### Crystals of four elements: calculated band gap and bulk modulus

Using GPAW at the PBEsol level, we have calculated the band gap and bulk modulus of 7 crystals of four elements. The results are collected in the table below. The column for mean atomic mass is taken from the formula and is not a result of the calculations.

```
crystal,structure,band gap (eV),mean atomic mass (u),bulk modulus (GPa)
CsSnBrCl2,P4/mmm,0.2,80.48,25.1
CdHg2Te2S,P3m1,0.0,133.47,45.6
Sr2AgPtAs2,P-6m2,0.0,104.67,68.6
Cs2NaScCl6,Fm-3m,4.0,54.65,22.8
Be2SiSnAs4,I-4,0.6,58.06,73.9
KMg4As2P,P4/mmm,1.1,39.64,28.9
BaInAuAs2,P3m1,0.0,119.79,52.7
```

A larger band gap is, for the most part, accompanied by a lower mean atomic mass. Comparing Cs2NaScCl6 with KMg4As2P illustrates a departure from the trend. With a band gap of 4.0 eV against 1.1 eV, Cs2NaScCl6 might be expected to follow the pattern, yet its mean atomic mass of 54.65 u is higher than the 39.64 u found for KMg4As2P.